The values in the following table are the surface energy and mean nearest-neighbour distance of 13 films that contain tin. I obtained them from PET-OMat-S calculations carried out in UPET.

<table>
<tr><th>crystal</th><th>crystal structure</th><th>film</th><th>surface energy (J/m²)</th><th>mean nearest-neighbour distance (Å)</th></tr>
<tr><td>Na6ZnSn2(010)</td><td>C2/m</td><td>11.0 Å</td><td>0.3</td><td>2.9511</td></tr>
<tr><td>InAg2Sn(010)</td><td>P2_1/m</td><td>9.8 Å</td><td>0.4</td><td>2.9470</td></tr>
<tr><td>Ge2SnTe3(010)</td><td>Cm</td><td>8.6 Å</td><td>0.2</td><td>2.8582</td></tr>
<tr><td>Nb4Sn3(101)</td><td>I4/mmm</td><td>7.0 Å</td><td>1.5</td><td>2.7753</td></tr>
<tr><td>PtSn4(001)</td><td>Ccce</td><td>13.1 Å</td><td>0.5</td><td>2.7328</td></tr>
<tr><td>NiAg2Sn(100)</td><td>P4/nmm</td><td>4.2 Å</td><td>0.8</td><td>2.6604</td></tr>
<tr><td>TiCuSn(10-10)</td><td>P6_3mc</td><td>15.3 Å</td><td>1.4</td><td>2.6506</td></tr>
<tr><td>Mg2Cu2SnSb(100)</td><td>Pmn2_1</td><td>4.3 Å</td><td>0.8</td><td>2.5823</td></tr>
<tr><td>NiAuSn2(11-20)</td><td>P-3m1</td><td>4.2 Å</td><td>0.7</td><td>2.5628</td></tr>
<tr><td>Cu2SnBi(11-20)</td><td>P-6m2</td><td>4.2 Å</td><td>0.6</td><td>2.5510</td></tr>
<tr><td>SnO2(001)</td><td>P4_2/mnm</td><td>4.8 Å</td><td>1.9</td><td>1.9942</td></tr>
<tr><td>CdMoSnO6(11-20)</td><td>P312</td><td>8.0 Å</td><td>0.9</td><td>1.9289</td></tr>
<tr><td>Mg2SiSnN4(100)</td><td>I-4</td><td>7.1 Å</td><td>2.6</td><td>1.8628</td></tr>
</table>

I find the highest surface energy for Mg2SiSnN4(100) and the lowest for Ge2SnTe3(010), at 2.6 J/m² and 0.2 J/m² respectively. Where one crystal has a larger mean nearest-neighbour distance than another, its surface energy is usually lower. The surface energy of Nb4Sn3(101) is higher than that of Cu2SnBi(11-20) (1.5 J/m² against 0.6 J/m²), even though Nb4Sn3(101) has the larger mean nearest-neighbour distance (2.7753 Å against 2.5510 Å). The mean nearest-neighbour distance hardly differs between Nb4Sn3(101) (2.7753 Å) and PtSn4(001) (2.7328 Å), yet the surface energy does: 1.5 J/m² against 0.5 J/m².